The degree of spin polarisation near the Fermi level and net spin moment per atom of crystals that contain manganese

I ran PBE calculations in Quantum ESPRESSO for 9 crystals that contain manganese, and the table below gives the degree of spin polarisation near the Fermi level and net spin moment per atom that came out of them. I should add that the structures used here had already been relaxed with PBEsol. The column with the mean atomic mass needs no calculation, as it is fixed by the formula.

| crystal | structure | degree of spin polarisation (%) | mean atomic mass (u) | net moment per atom (μB) |
|---|---|---|---|---|
| MnB | Pnma | 28.82 | 32.9 | 0.91 |
| MnGa2GeO6 | P-6m2 | 19.79 | 36.3 | 0.44 |
| Mn2Co3Ni3 | P-4m2 | 20.53 | 57.8 | 1.17 |
| MnCoNi3Pd3 | P-4m2 | 64.24 | 76.2 | 1.07 |
| Mn4AlPd2Bi | Cm | 45.39 | 83.6 | 1.73 |
| MnAl2ReSn2 | P-4m2 | 31.87 | 88.8 | 0.45 |
| MnFe2Ni2Pt3 | Pmm2 | 46.52 | 108.7 | 1.48 |
| Ca2ZrMnBi4 | P-4m2 | 55.98 | 132.8 | 0.36 |
| Ca2HfMnBi4 | P-4m2 | 57.96 | 143.7 | 0.36 |

No crystal in the table has a degree of spin polarisation near the Fermi level above that of MnCoNi3Pd3, which is 64.24 %, or below that of MnGa2GeO6, which is 19.79 %. The mean atomic mass follows the degree of spin polarisation near the Fermi level fairly well, in the sense that crystals whose degree of spin polarisation near the Fermi level is higher mostly have a higher mean atomic mass too. MnCoNi3Pd3 and MnFe2Ni2Pt3 go against the trend. With a degree of spin polarisation near the Fermi level of 64.24 %, MnCoNi3Pd3 lies above MnFe2Ni2Pt3 at 46.52 %, while its mean atomic mass is lower, at 76.2 u against 108.7 u.